# Calculated gap between filled and empty levels, change in volume per atom, distance to the site's neighbours and substitution energy of sulfur-doped crystals

This table collects rev-vdW-DF2 results for the gap between filled and empty levels, change in volume per atom, distance to the site's neighbours and substitution energy of 9 sulfur-doped crystals. I performed the calculations with VASP.

| crystal | crystal structure | defect | gap between filled and empty levels (eV) | change in volume (%) | mean distance to neighbours (Å) | substitution energy (eV) |
|---|---|---|---|---|---|---|
| AlBN2 | Cm | S-doped, cell of 36 atoms | 0.000 | 5.2 | 1.794 | 3.14 |
| WMo3Te6Se2 | P3m1 | S-doped, cell of 36 atoms | 0.145 | −0.4 | 2.442 | −0.45 |
| MoSe2 | R3m | S-doped, cell of 36 atoms | 0.818 | −0.5 | 2.413 | −0.52 |
| ZrHf3Se8 | P2/m | S-doped, cell of 24 atoms | 0.318 | −0.7 | 2.544 | −0.56 |
| Mo2Te3Se | P3m1 | S-doped, cell of 24 atoms | 0.496 | −0.8 | 2.443 | −0.38 |
| WMo3Te4Se4 | P3m1 | S-doped, cell of 48 atoms | 0.265 | −0.8 | 2.421 | −1.20 |
| WTe2 | P6_3/mmc | S-doped, cell of 24 atoms | 0.752 | −1.5 | 2.431 | −1.16 |
| InBr | Cmcm | S-doped, cell of 24 atoms | 0.000 | −4.9 | 2.856 | 1.36 |
| InI | Cmcm | S-doped, cell of 24 atoms | 0.000 | −5.0 | 2.875 | 1.18 |

Crystals with a larger gap between filled and empty levels tend to have a lower substitution energy. Compare S-doped MoSe2 and S-doped WMo3Te4Se4. The gap between filled and empty levels of S-doped MoSe2 is larger (0.818 eV against 0.265 eV), but its substitution energy is higher (−0.52 eV against −1.20 eV), contrary to the tendency. Here the defects carry no charge, and atoms removed or added are exchanged with the pure elements.